A look at elastic constant C44, density, Young's modulus and elastic constant C12 in crystals that contain oxygen

Using UPET 0.3.1 and PET-MAD-S 1.6, we calculated the elastic constant C44, density, Young's modulus and elastic constant C12 for 10 crystals that contain oxygen, and the table shows the results.

| crystal | C44 (GPa) | density (g/cm³) | Young's modulus (GPa) | C12 (GPa) |
|---|---|---|---|---|
| SnSiO4 (F-43m) | 38.5 | 2.6 | 67 | 114.20 |
| Mg2VBO6 (R3) | 47.7 | 3.6 | 190 | 91.68 |
| LiNiIO6 (P312) | 13.6 | 4.9 | 99 | 85.70 |
| MgSnO3 (cubic perovskite) | 62.3 | 5.0 | 217 | 92.11 |
| Ba2TiO4 (I4/mmm) | 48.4 | 6.0 | 157 | 73.55 |
| CdO (P4_2/mnm) | 12.4 | 6.3 | 34 | 87.22 |
| Sr2MgWO6 (Fm-3m) | 94.9 | 6.4 | 228 | 79.25 |
| V2Pb2O7 (Fd-3m) | 51.5 | 7.8 | 155 | 99.35 |
| PbZrO3 (cubic perovskite) | 67.1 | 8.0 | 216 | 91.25 |
| Bi2TeO2 (I4/mmm) | 23.9 | 9.4 | 89 | 60.65 |

Of all the crystals here, Sr2MgWO6 has the highest Young's modulus (228 GPa) and CdO the lowest (34 GPa). Look down the table and a trend appears: crystals whose elastic constant C44 is higher usually have a Young's modulus that is higher. SnSiO4 and LiNiIO6 go against this trend. SnSiO4 has the higher elastic constant C44 (38.5 GPa against 13.6 GPa), yet its Young's modulus is lower, at 67 GPa against 99 GPa. On average, the Young's modulus is 212 GPa for the 3 crystals that contain magnesium and 117 GPa for the others.